Bulk modulus, mean nearest-neighbour distance and Poisson's ratio of crystals that contain indium: calculated values

Calculations with MACE-MPA-0+D3(BJ) in MACE 0.3.16 gave the bulk modulus, mean nearest-neighbour distance and Poisson's ratio of 8 crystals that contain indium, which the table reports.

```
crystal     structure  bulk modulus (GPa)  mean nearest-neighbour distance (Å)  Poisson's ratio
In3SbP2            Cc               61.08                               2.5914           0.3336
In4TeSe2S          Pm               23.25                               2.6400           0.2613
GaIn3Se4           Cm               28.14                               2.5943           0.2662
GaIn3Te2S2       P3m1               24.57                               2.6348           0.3108
In2CdSe3S          P1               33.48                               2.5565           0.3084
AlGaIn2Se6         Cm               51.17                               2.5287           0.3330
Sc2GaInO6          Cm              121.53                               1.9530           0.3363
ScGa2InO6          Cm              111.46                               1.9501           0.3989
```

ScGa2InO6 shows the highest Poisson's ratio in the table, 0.3989. The lowest Poisson's ratio, 0.2613, belongs to In4TeSe2S. Ordering the crystals by bulk modulus shows that the Poisson's ratio is generally higher where the bulk modulus is higher.

The tendency does not hold for GaIn3Se4 compared with GaIn3Te2S2. Although the bulk modulus of GaIn3Se4 is higher, at 28.14 GPa against 24.57 GPa, its Poisson's ratio of 0.2662 is lower than the 0.3108 of GaIn3Te2S2. A mean Poisson's ratio of 0.2922 is found for the 4 crystals that contain selenium, compared with 0.3449 for the rest.